Grüneisen parameter, lattice parameter a and entropy at 298 K computed for a set of crystals with the Heusler structure that contain palladium

The table lists Grüneisen parameter, lattice parameter a and entropy at 298 K for 6 crystals with the Heusler structure that contain palladium, calculated with PBEsol in Quantum ESPRESSO.

```
crystal  Grüneisen parameter at 300 K   a (Å)  entropy at 298 K (J/(K·mol of atoms))
LiGa2Pd                          2.04  6.0775                                     33
ScGaPd2                          2.51  6.2911                                     39
HfInPd2                          2.45  6.4993                                     44
YInPd2                           2.50  6.6875                                     44
YPd2Sn                           3.15  6.6916                                     46
YPd2Pb                           3.17  6.7786                                     49
```

- Of all the entries, YPd2Pb reaches the largest lattice parameter a and LiGa2Pd the smallest, with 6.7786 Å and 6.0775 Å respectively.
- On the whole, entropy at 298 K and lattice parameter a rise together in this table: where the entropy at 298 K is higher, the lattice parameter a is mostly larger too.
- The 3 crystals that contain yttrium have a mean lattice parameter a of 6.7192 Å, compared with 6.2893 Å for the others.